# Bromine-doped crystals and their substitution energy and distance to the site's neighbours

Below are 10 bromine-doped crystals. We calculated their substitution energy and distance to the site's neighbours with MACE-MPA-0, using MACE.

<table>
<tr><th>crystal</th><th>crystal structure</th><th>defect</th><th>substitution energy (eV)</th><th>mean distance to neighbours (Å)</th></tr>
<tr><td>Mg3SeS2</td><td>C2/m</td><td>Br-doped, +2% biaxial strain in the (11-20) plane, cell of 24 atoms</td><td>1.02</td><td>2.80</td></tr>
<tr><td>Ca3TeC</td><td>Pm-3m</td><td>Br-doped, cell of 35 atoms</td><td>1.02</td><td>3.62</td></tr>
<tr><td>LaCl3</td><td>P6_3/m</td><td>Br-doped, cell of 24 atoms</td><td>0.51</td><td>3.39</td></tr>
<tr><td>PdS</td><td>P4_2/m</td><td>Br-doped, cell of 32 atoms</td><td>0.46</td><td>2.52</td></tr>
<tr><td>TiZnCl2O2</td><td>–</td><td>Br-doped, sheet, cell of 24 atoms</td><td>0.44</td><td>2.62</td></tr>
<tr><td>ZnS</td><td>P6_3mc</td><td>Br-doped, cell of 32 atoms</td><td>0.41</td><td>2.64</td></tr>
<tr><td>Mg2ZnCl6</td><td>–</td><td>Br-doped, sheet, cell of 27 atoms</td><td>0.40</td><td>2.65</td></tr>
<tr><td>GaSe</td><td>–</td><td>Br-doped, sheet, cell of 36 atoms</td><td>0.22</td><td>2.63</td></tr>
<tr><td>CdS</td><td>wurtzite</td><td>Br-doped, +0.75% biaxial strain in the (0001) plane, cell of 36 atoms</td><td>-0.05</td><td>2.90</td></tr>
<tr><td>Ag2HgSnSe2S2</td><td>C2</td><td>Br-doped, cell of 32 atoms</td><td>-0.49</td><td>3.00</td></tr>
</table>

The distance to the site's neighbours does not tell you much about the substitution energy here. We see no clear trend. Defect energies here refer to the pure elements as the source and sink of atoms. The defects are neutral.